## A table of crystals of space group P-6m2 that contain sulfur with their elastic constant C44, elastic constant C33, density and elastic constant C11

The table below listed the elastic constant C44, elastic constant C33, density and elastic constant C11 of 8 crystals of space group P-6m2 that contain sulfur, all calculated with PBE+D3(BJ) in VASP 6.6.1.

| crystal | C44 (GPa) | C33 (GPa) | density (g/cm³) | C11 (GPa) |
|---|---|---|---|---|
| WMoTe2S2 | 25.85 | 69 | 8.09 | 178 |
| WSeS | 22.78 | 68 | 8.78 | 228 |
| TaMoSe2S2 | 14.45 | 65 | 7.18 | 192 |
| TaMoS4 | 13.62 | 68 | 6.22 | 213 |
| HfMoS4 | 9.38 | 56 | 5.81 | 172 |
| Mo3SnS8 | 9.10 | 57 | 5.00 | 197 |
| ZrMoS4 | 8.39 | 57 | 4.52 | 160 |
| ReSnS4 | 1.51 | 51 | 6.11 | 155 |

The density was highest for WSeS and lowest for ZrMoS4, with values of 8.78 g/cm³ and 4.52 g/cm³. On the whole, the elastic constant C44 was higher where the density was higher. Comparing ReSnS4 with Mo3SnS8 gave a counterexample. The density of ReSnS4, 6.11 g/cm³, was higher than that of Mo3SnS8, 5.00 g/cm³, whereas its elastic constant C44, 1.51 GPa, was lower than the 9.10 GPa found for Mo3SnS8. Nearly equal densities did not mean similar elastic constants C44: TaMoS4 and ReSnS4, at 6.22 g/cm³ and 6.11 g/cm³, had elastic constants C44 of 13.62 GPa and 1.51 GPa.